Let's start with the table. It has 11 crystals that contain indium, and the minimum optical phonon frequency and basal-plane Drude plasma energy for each come from calculations with PBEsol in the unnamed code.

```
crystal     structure  min. optical phonon at Γ (cm⁻¹)  basal-plane Drude plasma energy (eV)
In2Cu          I4/mcm                               73                                   8.9
In4NiCu        P4/mmm                               74                                   7.6
In3Au2          P-3m1                               45                                   7.5
In4AuPd        P4/mmm                               67                                   7.5
InCu2Au          P3m1                               50                                   6.3
InAu2Pd          P3m1                               54                                   6.3
InNiAu2         I-4m2                               91                                   5.6
In2Co          P4/mmm                               82                                   5.6
In2Ni2SnSb      P-4m2                               72                                   5.2
In2Ni3Cu        P-6m2                               47                                   3.7
InNi3Sn2       P6/mmm                               83                                   3.1
```

Among these crystals, InNiAu2 has the highest minimum optical phonon frequency, 91 cm⁻¹, while In3Au2 has the lowest, 45 cm⁻¹. If you try to match minimum optical phonon frequency against basal-plane Drude plasma energy, nothing systematic comes out here. If you look at In2Cu and In2Ni2SnSb, the minimum optical phonon frequency is close, 73 cm⁻¹ versus 72 cm⁻¹, but the basal-plane Drude plasma energy is 8.9 eV versus 5.2 eV, which is a clear difference.